For 12 silicon vacancies, we report the defect formation energy and maximum atomic spin moment as obtained from calculations with PBEsol, run in GPAW.

| crystal | crystal structure | defect | defect formation energy (eV) | max. spin moment of an atom (μB) |
|---|---|---|---|---|
| Ba3SrSi8 | R32 | Si vacancy (site 1 of 2), cell of 23 atoms | 1.1 | 0.00 |
| SiSn | P3m1 | Si vacancy (site 2 of 3), cell of 23 atoms | 1.4 | 0.00 |
| VPtSi | half-Heusler | Si vacancy, cell of 23 atoms | 2.5 | 1.16 |
| SiGe | Cm | Si vacancy (site 4 of 4), cell of 31 atoms | 2.5 | 0.01 |
| MnNi2Si | Heusler | Si vacancy, cell of 31 atoms | 3.0 | 3.18 |
| VNiSi | half-Heusler | Si vacancy, cell of 23 atoms | 3.1 | 0.70 |
| V2CoNiSi2 | R3m | Si vacancy (next to 3 Co and 1 Ni), cell of 23 atoms | 3.2 | 0.00 |
| Mn2MoSi | Heusler | Si vacancy, cell of 31 atoms | 4.4 | 0.37 |
| HfSiC2 | P3m1 | Si vacancy (site 2 of 3), cell of 35 atoms | 6.6 | 0.00 |
| Hf3Si3N8 | R3 | Si vacancy, cell of 27 atoms | 7.7 | 0.21 |
| MgSiO3 | C2/m | Si vacancy, cell of 29 atoms | 10.8 | 0.19 |
| SiGeO4 | C222_1 | Si vacancy, cell of 23 atoms | 14.6 | 0.60 |

The 3 crystals that contain nickel have a mean maximum atomic spin moment of 1.29 μB, compared with 0.28 μB for the rest. No clear trend connects the defect formation energy with the maximum atomic spin moment here.

The defects considered here are neutral, with energies given for atoms exchanged with the pure elements.